### Band gap and mean nearest-neighbour distance of single layers that contain selenium

Below are 16 single layers that contain selenium with their band gap and mean nearest-neighbour distance. The values come from calculations with PBE, run in the unnamed code.

| crystal | band gap (eV) | mean nearest-neighbour distance (Å) |
|---|---|---|
| AlGa5Se3S3 | 2.13 | 2.4120 |
| Al2SeS | 2.03 | 2.4000 |
| W3Se5S | 1.59 | 2.5029 |
| Ga3InTe2SeS | 1.15 | 2.5335 |
| HfSn3Se2S6 | 0.70 | 2.6147 |
| Sb4Te3Se2S | 0.62 | 2.9017 |
| Bi2Sb4Te7Se2 | 0.59 | 2.9952 |
| Bi2SbAs3Te7Se2 | 0.57 | 2.8636 |
| SnBiSbSe4 | 0.54 | 2.9139 |
| Nb2GaInSe4S4 | 0.19 | 2.4503 |
| TaFeSe4 | 0.00 | 2.4560 |
| Ti2Sn2TeSe3S4 | 0.00 | 2.5338 |
| Hf3SnSe2S6 | 0.00 | 2.5862 |
| ZrTiTe3Se | 0.00 | 2.7098 |
| ZrTaSe4 | 0.00 | 2.6317 |
| CrSe2 | 0.00 | 2.4895 |

Ga3InTe2SeS and Ti2Sn2TeSe3S4 are close in mean nearest-neighbour distance (2.5335 Å and 2.5338 Å). They are far apart in band gap (1.15 eV and 0.00 eV). In this table, the band gap does not follow the mean nearest-neighbour distance in any clear way. Among the crystals, 9 contain sulfur. On average, their band gap is 0.93 eV. The remaining crystals average 0.24 eV.